### Table of band gaps for crystals that contain oxygen

The following table gives calculated band gaps for 13 crystals that contain oxygen. The calculations used r2SCAN as implemented in VASP. The geometries used here come from an earlier relaxation with PBE. The mean atomic mass is given by the composition alone and requires no calculation of the crystal.

| crystal | band gap (eV) | mean atomic mass (u) |
|---|---|---|
| HfSiO4 (Pmc2_1) | 5.27 | 45.1 |
| HfGeO4 (F-43m) | 5.13 | 52.5 |
| ScHf2TaO8 (I-4) | 4.11 | 59.2 |
| HfTiO4 (P4/nbm) | 3.35 | 48.4 |
| Sr3HfTi2O9 (P-3m1) | 2.59 | 45.4 |
| MgNiO2 (R-3m) | 2.57 | 28.7 |
| ZnO (rock salt) | 1.31 | 40.7 |
| LaAgSO (P3m1) | 0.32 | 73.7 |
| KLiTi4O8 (F-43m) | 0.00 | 26.1 |
| La2PdO4 (I4/mmm) | 0.00 | 64.0 |
| Ti2O3 (R-3c) | 0.00 | 28.7 |
| TaIr3O8 (Cmmm) | 0.00 | 73.8 |
| RbLaIrO4 (I4mm) | 0.00 | 68.7 |

No consistent trend connects the band gap with the mean atomic mass in this table. Of the entries, 5 contain hafnium. Their band gap averages 4.09 eV, against 0.53 eV for the others. These calculations do not show whether every crystal listed can actually be made. Some are known only on paper.